The following table gives the calculated maximum atomic spin moment, Fermi velocity and density of states near the Fermi level for each of 7 crystals that contain nickel. All values were obtained with LDA (VWN) in FLEUR MaX-R8.1. All structures entered the calculations in the form obtained from an earlier relaxation with PBE.

| crystal | structure | max. spin moment of an atom (μB) | mean Fermi velocity (×10⁵ m/s) | DOS within 0.2 eV of the Fermi level (states/eV per atom) |
|---|---|---|---|---|
| NiCuIr2 | P-6m2 | 0.0 | 2.115 | 1.69 |
| Al2CoNi | P4/mmm | 0.2 | 3.510 | 0.66 |
| NiCuPt2 | P-6m2 | 0.8 | 2.654 | 1.40 |
| NiPd | R-3m | 0.8 | 2.700 | 1.74 |
| Ni2PdPt | P2/m | 0.8 | 2.452 | 1.70 |
| FeNiPtRe | Pmmm | 1.7 | 2.408 | 1.42 |
| MnNi | P4/mmm | 3.4 | 3.463 | 0.80 |

Of the crystals in the table, MnNi has the largest maximum atomic spin moment, at 3.4 μB, and NiCuIr2 the smallest, at 0.0 μB. No clear tendency links the maximum atomic spin moment with the Fermi velocity in this set of crystals.